Point defects in crystals that contain tellurium: outward shift of the neighbours and maximum shift of a host atom

For 16 point defects in crystals that contain tellurium, outward shift of the neighbours and maximum shift of a host atom were calculated with SevenNet-l3i5+D3(BJ) using SevenNet. The results are given below.

\begin{tabular}{lrrrr}
\hline
crystal & crystal structure & defect & mean outward shift of neighbours (Å) & max. shift of a host atom (Å) \\
\hline
WMoTeSe3 & P3m1 & Mo-on-W antisite, cell of 24 atoms & -0.003 & 0.007 \\
Sb2Te3 & – & Sb-on-Te antisite (3-fold site), sheet, cell of 35 atoms & -0.053 & 0.077 \\
Ga2TeSe & P3m1 & Se-on-Te antisite (site 1 of 2), cell of 32 atoms & -0.076 & 0.078 \\
BiSb3Te4Se2 & R3m & Sb-on-Se antisite (6-fold site), cell of 30 atoms & 0.039 & 0.096 \\
Bi4Te3S3 & R3m & Bi-on-Te antisite (site 1 of 3), cell of 30 atoms & -0.103 & 0.106 \\
Bi2Te2Se & R-3m & Bi vacancy, cell of 34 atoms & -0.015 & 0.125 \\
CdTe & wurtzite & Cd-on-Te antisite, cell of 36 atoms & 0.078 & 0.164 \\
BiSb3Te3S3 & Cm & Bi-on-Te antisite (5-fold site), cell of 30 atoms & -0.043 & 0.240 \\
ScSnSbTe4 & – & Te vacancy (next to 3 Sb), sheet, cell of 27 atoms & -0.134 & 0.290 \\
ZnCdTeSe & R3m & Zn-on-Te antisite, cell of 28 atoms & -0.204 & 0.318 \\
Cd4Te3Se & P3m1 & Cd vacancy (site 4 of 4), cell of 31 atoms & -0.321 & 0.324 \\
MgZn6Te2Se5 & R3m & Zn vacancy (site 2 of 6), cell of 41 atoms & -0.325 & 0.336 \\
ZnCd2TeSe2 & Cm & Cd vacancy (site 4 of 4), cell of 35 atoms & -0.342 & 0.419 \\
Cd2TeSe & P-4m2 & Cd vacancy, cell of 31 atoms & -0.361 & 0.454 \\
Sb4Te3Se3 & Pm & Te vacancy (site 1 of 6), cell of 39 atoms & -0.209 & 0.581 \\
Al4TeSeS2 & P3m1 & Al vacancy (site 4 of 4), cell of 31 atoms & -0.153 & 1.917 \\
\hline
\end{tabular}

Where the maximum shift of a host atom is larger, the outward shift of the neighbours is usually smaller. The tendency does not hold for the Cd-on-Te antisite in CdTe compared with the Sb-on-Te antisite in Sb2Te3. With maximum shift of a host atom values of 0.164 Å and 0.077 Å, their outward shifts of the neighbours are 0.078 Å and -0.053 Å, so the outward shift of the neighbours of the Cd-on-Te antisite in CdTe is larger. The outward shift of the neighbours ranges from -0.361 Å for the Cd vacancy in Cd2TeSe to 0.078 Å for the Cd-on-Te antisite in CdTe.